# Zinc-doped crystals that contain indium and their distance to the site's neighbours and density of states near the Fermi level

This table contains 6 zinc-doped crystals that contain indium. Their distance to the site's neighbours and density of states near the Fermi level were computed with PBE in the unnamed plane-wave code.

| crystal | crystal structure | defect | mean distance to neighbours (Å) | DOS within 0.4 eV of the Fermi level (states/eV per atom) |
|---|---|---|---|---|
| Ga2In2Sb3As | R3m | Zn-doped, cell of 32 atoms | 2.6422 | 0.139 |
| MgIn3 | I4/mmm | Zn-doped, cell of 36 atoms | 3.2105 | 0.451 |
| LuInAu2 | Heusler | Zn-doped, cell of 32 atoms | 3.0131 | 0.358 |
| InSb | Cmcm | Zn-doped, cell of 24 atoms | 3.1177 | 0.405 |
| AlIn | P4/mmm | Zn-doped, cell of 32 atoms | 3.0406 | 0.475 |
| In3Ag5 | P-3m1 | Zn-doped, cell of 32 atoms | 2.9740 | 0.339 |

A larger distance to the site's neighbours is in general accompanied by a higher density of states near the Fermi level. An exception is formed by Zn-doped MgIn3 and Zn-doped AlIn: Zn-doped MgIn3 has the larger distance to the site's neighbours (3.2105 Å against 3.0406 Å), yet its density of states near the Fermi level is lower (0.451 states/eV per atom against 0.475 states/eV per atom). The density of states near the Fermi level ranges from 0.139 states/eV per atom for Zn-doped Ga2In2Sb3As to 0.475 states/eV per atom for Zn-doped AlIn.